# Maximum gap near the Fermi level and maximum atomic spin moment in point defects in crystals that contain chlorine

The table lists the maximum gap near the Fermi level and maximum atomic spin moment of 6 point defects in crystals that contain chlorine, calculated with PBEsol in CP2K. Structural relaxation preceded these calculations and was performed with PBE.

| crystal | crystal structure | defect | max. gap near the Fermi level (eV) | max. spin moment of an atom (μB) |
|---|---|---|---|---|
| CsRbZrCl6 | F-43m | Rb vacancy, cell of 35 atoms | 3.62 | 0.04 |
| Ca3PCl3 | Pm-3m | Ge-doped, cell of 28 atoms | 1.26 | 0.59 |
| NaLiBrCl | R3m | Te-doped, −1.5% biaxial strain in the (0001) plane, cell of 28 atoms | 2.68 | 0.74 |
| Li2BrCl | P4/mmm | H interstitial, cell of 33 atoms | 2.00 | 0.77 |
| LaCl3 | P6_3/m | Se-doped, cell of 24 atoms | 2.68 | 0.83 |
| Rb2CaSnCl6 | R3 | Cl vacancy (site 1 of 2), cell of 29 atoms | 2.29 | 0.85 |

The maximum gap near the Fermi level is largest for the Rb vacancy in CsRbZrCl6, at 3.62 eV, and smallest for Ge-doped Ca3PCl3, at 1.26 eV. The maximum gap near the Fermi level does not vary in any consistent way with the maximum atomic spin moment among these crystals.